The minimum direct gap and formation energy of 13 crystals of three elements fill the table below. None of these numbers is measured. The unnamed code computes them all with r2SCAN.

| crystal | structure | minimum direct gap (eV) | formation energy (eV/atom) |
|---|---|---|---|
| ScBO3 | R-3c | 4.805 | -3.280 |
| ScNbO4 | P-4m2 | 2.586 | -3.230 |
| BaW2O6 | C2/m | 1.666 | -2.551 |
| CaZnO2 | P-6m2 | 1.762 | -2.211 |
| CaTeO4 | Cmcm | 3.254 | -1.787 |
| Ba2CdAs2 | Cmc2_1 | 0.779 | -1.165 |
| MoTe3O12 | P4/mmm | 0.765 | -1.081 |
| AgGaS2 | P3m1 | 1.518 | -0.509 |
| In2AsP | R3m | 0.473 | -0.379 |
| SiGe5N8 | Cc | 3.369 | -0.349 |
| Ag2SiSe3 | Cmc2_1 | 1.245 | -0.320 |
| AlGa5Sb6 | P3m1 | 0.519 | -0.237 |
| AgSbSe | Pnma | 0.184 | -0.130 |

The highest formation energy belongs to AgSbSe (-0.130 eV/atom) and the lowest to ScBO3 (-3.280 eV/atom). Where the minimum direct gap is larger, the formation energy tends to be lower. The trend does not hold for SiGe5N8 and BaW2O6. The minimum direct gap of SiGe5N8 (3.369 eV) exceeds that of BaW2O6 (1.666 eV), while the formation energy of SiGe5N8 (-0.349 eV/atom) is higher than the -2.551 eV/atom of BaW2O6.